We calculated the density of states near the Fermi level and surface energy of 10 films with (110) faces with PBE in Quantum ESPRESSO and give the results in the table.

| crystal | crystal structure | film | DOS within 0.2 eV of the Fermi level (states/eV per atom) | surface energy (J/m²) |
|---|---|---|---|---|
| Al2PtRh(110) | P4/mmm | 8.8 Å | 0.3 | 1.157 |
| IrSn4(110) | Ccce | 5.6 Å | 0.6 | 0.496 |
| MnAlCoCu(110) | P4mm | 6.3 Å | 0.6 | 1.600 |
| TiTaSi4(110) | F222 | 4.2 Å | 0.7 | 1.939 |
| VAl(110) | P4/mmm | 15.1 Å | 0.7 | 1.812 |
| YCu(110) | CsCl type | 14.7 Å | 0.8 | 1.056 |
| Mo(110) | bcc | 4.5 Å | 1.1 | 2.731 |
| MnNi2(110) | I4/mmm | 7.5 Å | 1.1 | 1.891 |
| FeNi2(110) | I4/mmm | 3.6 Å | 1.2 | 2.247 |
| Pt4Ru(110) | I4/mmm | 7.8 Å | 1.4 | 2.082 |

The surface energy is highest for Mo(110) (2.731 J/m²) and lowest for IrSn4(110) (0.496 J/m²). Crystals with a higher density of states near the Fermi level mostly have a higher surface energy as well, though not in every case. One case against the tendency: YCu(110) has a density of states near the Fermi level of 0.8 states/eV per atom and MnAlCoCu(110) one of 0.6 states/eV per atom, but the surface energy of YCu(110) (1.056 J/m²) is lower than that of MnAlCoCu(110) (1.600 J/m²).